### Table of mean nearest-neighbour distance and surface energy for films with (001) faces

These are calculated values, not measured ones: mean nearest-neighbour distance and surface energy for 10 films with (001) faces, computed with rigid-ion Morse using LAMMPS.

```
crystal	crystal structure	film	mean nearest-neighbour distance (Å)	surface energy (J/m²)
CoO(001)	rock salt	8.4 Å	2.12	1.0
CaO(001)	rock salt	14.3 Å	2.39	0.8
MgZr2O5(001)	Cmcm	15.6 Å	2.02	2.5
MgGeO3(001)	C2/c	10.3 Å	1.76	1.6
MgSiO3(001)	C2/c	7.4 Å	1.67	1.6
ZrO2(001)	P4_2/mnm	6.5 Å	2.03	2.9
Ba2ZnO3(001)	C2/c	18.7 Å	2.19	0.9
SrSnO3(001)	Pnma	8.6 Å	2.10	1.7
ZrGeO4(001)	I4_1/a	13.2 Å	1.81	1.5
MgO(001)	rock salt	10.4 Å	2.12	1.1
```

There is a tendency for the surface energy to be lower where the mean nearest-neighbour distance is larger. An exception to this is ZrO2(001) compared with MgSiO3(001). Its mean nearest-neighbour distance is larger (2.03 Å against 1.67 Å), and still its surface energy (2.9 J/m²) is higher than that of MgSiO3(001) (1.6 J/m²). Of these crystals, 3 contain zirconium. Their mean surface energy is 2.3 J/m², while the others have a mean of 1.2 J/m². The surface energy ranges from 0.8 J/m² for CaO(001) up to 2.9 J/m² for ZrO2(001).